Each row of the table is one of 11 films with (110) faces. The columns give the surface energy and mean nearest-neighbour distance from CHGNet 0.3.0 calculations. The chgnet package was used for all of them.

```
crystal       crystal structure    film  surface energy (J/m²)  mean nearest-neighbour distance (Å)
NbO(110)                  Pm-3m   3.9 Å                  1.674                               1.9752
Fe3CoB2(110)               Fmm2   5.4 Å                  1.609                               2.0370
Si2N2O(110)              Cmc2_1  14.1 Å                  1.570                               1.6717
Hf(110)                     fcc  18.7 Å                  1.510                               3.0834
HfO2(110)              I4_1/amd   5.6 Å                  1.367                               1.9645
FeNi(110)                P4/mmm   8.9 Å                  1.360                               2.4745
NaSi2N3(110)             Cmc2_1   4.8 Å                  1.110                               1.8209
Ti(110)                     fcc   5.7 Å                  0.992                               2.6756
ZnBeO2(110)               I-42d   4.5 Å                  0.834                               1.6553
MgZnO2(110)              P4/mmm  17.0 Å                  0.562                               2.1256
ZnTe(110)           zinc blende  13.1 Å                  0.088                               2.6383
```

The surface energy and the mean nearest-neighbour distance show no clear relation in this table. Of all crystals in the table, Hf(110) has the largest mean nearest-neighbour distance, at 3.0834 Å. The smallest mean nearest-neighbour distance belongs to ZnBeO2(110), at 1.6553 Å.